For 9 crystals that contain germanium, the elastic constant C11 and effective electron mass were calculated with r2SCAN. The calculations were run in the unnamed plane-wave code, and the results are collected in the table below.

| crystal | structure | C11 (GPa) | electron mass (mₑ) |
|---|---|---|---|
| GeO2 | P4_12_12 | 48.9 | 0.447 |
| Si4GeSn | P3m1 | 158.0 | 0.279 |
| SiGeO4 | F-43m | 171.0 | 0.505 |
| Si11Ge | R3 | 195.6 | 0.274 |
| HfGeO4 | P-42_1m | 302.5 | 0.474 |
| CaGeO3 | cubic perovskite | 362.1 | 0.229 |
| LuNbGe2O8 | I-4m2 | 364.9 | 2.125 |
| MgZnGe2O6 | R3 | 380.8 | 0.302 |
| Zr2GeSnO8 | I-42m | 397.8 | 0.475 |

The elastic constant C11 ranges from 48.9 GPa for GeO2 to 397.8 GPa for Zr2GeSnO8. No clear trend connects the elastic constant C11 with the effective electron mass here. Averaged over the 3 crystals that contain silicon, the elastic constant C11 is 174.9 GPa. The remaining crystals average 309.5 GPa.

These calculations say nothing about whether every crystal listed can be made. Some of the crystals exist only on paper.